Table of distance to the site's neighbours, substitution energy and change in volume per atom for titanium-doped crystals that contain nitrogen

Calculated values of the distance to the site's neighbours, substitution energy and change in volume per atom for 10 titanium-doped crystals that contain nitrogen are collected in the table. The calculations used SevenNet-0 in SevenNet.

```
crystal    crystal structure                      defect  mean distance to neighbours (Å)  substitution energy (eV)  change in volume (%)
Zr2CN                   R-3m  Ti-doped, cell of 28 atoms                             2.29                     0.322                  -1.3
ZrHfN2                 P-6m2  Ti-doped, cell of 36 atoms                             2.25                    -0.037                  -1.1
YInN2                   Imm2  Ti-doped, cell of 32 atoms                             2.23                     1.010                  -2.0
Nb5C2N3                   Cm  Ti-doped, cell of 30 atoms                             2.23                    -0.983                  -0.7
ZrHf3N4                Pm-3m  Ti-doped, cell of 32 atoms                             2.22                    -0.251                  -1.2
TaWN2                   Pmm2  Ti-doped, cell of 32 atoms                             2.20                    -1.526                  -0.8
Sc3In2N5                Immm  Ti-doped, cell of 30 atoms                             2.20                     1.064                  -1.1
YSc2N3                  Pmmm  Ti-doped, cell of 24 atoms                             2.18                    -0.254                  -4.1
Al2GaInN4              P-42m  Ti-doped, cell of 32 atoms                             1.96                    -2.140                   0.7
Al2GaN3                   Cm  Ti-doped, cell of 36 atoms                             1.94                    -1.709                   0.8
```

In most cases, a crystal with a higher substitution energy has a smaller change in volume per atom. The tendency does not hold for Ti-doped Sc3In2N5 and Ti-doped YSc2N3: Ti-doped Sc3In2N5 has the higher substitution energy, 1.064 eV against -0.254 eV, but a larger change in volume per atom, -1.1 % against -4.1 %.

The substitution energy of Ti-doped ZrHf3N4 (-0.251 eV) is close to that of Ti-doped YSc2N3 (-0.254 eV). Their change in volume per atom, however, differs clearly: -1.2 % for Ti-doped ZrHf3N4, -4.1 % for Ti-doped YSc2N3. The change in volume per atom ranges from -4.1 % for Ti-doped YSc2N3 to 0.8 % for Ti-doped Al2GaN3. Defect energies in this section assume neutral defects and atoms exchanged with the pure elements.